Films with (100) faces: electron affinity and minimum direct gap

Below, 11 films with (100) faces are listed together with their electron affinity and minimum direct gap. All values were obtained from calculations with PBE+D4 in VASP 6.6.1. Prior to these calculations, the structures were relaxed with PBE.

\begin{tabular}{lrrrr}
\hline
crystal & crystal structure & film & electron affinity (eV) & minimum direct gap (eV) \\
\hline
KAlHF3(100) & – & 7 Å, H at the surface & 1.6 & 5.91 \\
KAlBrF3(100) & – & 7 Å, Br at the surface & 2.6 & 4.44 \\
Al2O3(100) & C2/m & 11.6 Å & 2.6 & 4.46 \\
KAlF4(100) & – & 7 Å, F at the surface & 2.7 & 6.37 \\
CaMgH4(100) & P2\_1/m & 5.8 Å & 2.9 & 3.24 \\
MgSiO3(100) & C2/m & 12.6 Å & 3.3 & 4.61 \\
Mg5TeSe3S(100) & Imm2 & 8.6 Å & 3.4 & 2.02 \\
Zn2CdSeS2(100) & Imm2 & 6.0 Å & 3.9 & 1.88 \\
In2Se3(100) & Imm2 & 6.2 Å & 4.3 & 1.47 \\
InHO2(100) & Pmn2\_1 & 16.7 Å & 4.9 & 1.56 \\
Ga2O3(100) & C2/m & 6.1 Å & 5.0 & 2.05 \\
\hline
\end{tabular}

Crystals with a larger electron affinity tend to have a smaller minimum direct gap. The tendency is not followed by MgSiO3(100) and KAlBrF3(100). Although the electron affinity of MgSiO3(100) is larger (3.3 eV against 2.6 eV), its minimum direct gap is larger than that of KAlBrF3(100) (4.61 eV against 4.44 eV). For the 4 crystals that contain aluminium, the mean electron affinity amounts to 2.4 eV. For all others it is 4.0 eV. Among the crystals listed, Ga2O3(100) has the largest electron affinity, at 5.0 eV, and KAlHF3(100) the smallest, at 1.6 eV.